The table below covers 12 sheets that contain molybdenum. Its columns give the minimum direct gap and mean nearest-neighbour distance. None of these values was measured. They come from r2SCAN+rVV10 calculations in VASP.

```json
[
  {"crystal": "WMo3O12", "form": "single layer", "minimum direct gap (eV)": 1.262, "mean nearest-neighbour distance (Å)": 1.794},
  {"crystal": "CdMoTeO6", "form": "single layer", "minimum direct gap (eV)": 3.679, "mean nearest-neighbour distance (Å)": 1.861},
  {"crystal": "Hg2MoO4", "form": "single layer", "minimum direct gap (eV)": 2.811, "mean nearest-neighbour distance (Å)": 1.904},
  {"crystal": "MoSeS", "form": "single layer", "minimum direct gap (eV)": 1.688, "mean nearest-neighbour distance (Å)": 2.448},
  {"crystal": "Mo2TeS3", "form": "single layer", "minimum direct gap (eV)": 1.586, "mean nearest-neighbour distance (Å)": 2.452},
  {"crystal": "Mo2Se3S", "form": "single layer", "minimum direct gap (eV)": 1.612, "mean nearest-neighbour distance (Å)": 2.465},
  {"crystal": "MoTeS", "form": "single layer", "minimum direct gap (eV)": 1.514, "mean nearest-neighbour distance (Å)": 2.523},
  {"crystal": "MoSe2", "form": "2 layers", "minimum direct gap (eV)": 1.532, "mean nearest-neighbour distance (Å)": 2.529},
  {"crystal": "WMoSe4", "form": "2 layers", "minimum direct gap (eV)": 1.512, "mean nearest-neighbour distance (Å)": 2.530},
  {"crystal": "Mo2Te3S", "form": "single layer", "minimum direct gap (eV)": 1.236, "mean nearest-neighbour distance (Å)": 2.564},
  {"crystal": "WMoTe3Se", "form": "single layer", "minimum direct gap (eV)": 1.279, "mean nearest-neighbour distance (Å)": 2.628},
  {"crystal": "MoTe2", "form": "parallel, Te over Te", "minimum direct gap (eV)": 1.153, "mean nearest-neighbour distance (Å)": 2.723}
]
```

The largest mean nearest-neighbour distance belongs to MoTe2 (2.723 Å). The smallest mean nearest-neighbour distance belongs to WMo3O12 (1.794 Å). The minimum direct gap and the mean nearest-neighbour distance mostly move in opposite directions here. Where the minimum direct gap is larger, the mean nearest-neighbour distance is usually smaller. Take Mo2Se3S and WMo3O12. The minimum direct gap of Mo2Se3S is larger, 1.612 eV against 1.262 eV. But its mean nearest-neighbour distance is larger, 2.465 Å against 1.794 Å. WMo3O12 and WMoTe3Se have nearly the same minimum direct gap, 1.262 eV and 1.279 eV. Their mean nearest-neighbour distance differs clearly: 1.794 Å against 2.628 Å.